Calculated with r2SCAN+rVV10 in VASP 6.6.1: band gaps of 11 crystals of space group Cmmm that contain oxygen. Structures come from an earlier relaxation with PBEsol. The formula alone gives the mean atomic mass. It is not an output of the calculations.

| crystal | band gap (eV) | mean atomic mass (u) |
|---|---|---|
| La3TiAl2O9 | 0.000 | 44.2 |
| La3Al2FeO9 | 0.000 | 44.7 |
| SnTeO4 | 0.780 | 51.7 |
| La3ScAl2O9 | 3.603 | 44.0 |
| ZrTiO4 | 2.483 | 33.8 |
| TaAlO4 | 2.332 | 45.3 |
| GaCuO2 | 0.000 | 41.3 |
| TiTaO4 | 0.000 | 48.8 |
| W2MoO9 | 0.554 | 50.6 |
| NbSnO4 | 0.000 | 45.9 |
| HfVO4 | 0.153 | 48.9 |

No clear link between band gap and mean atomic mass appears here.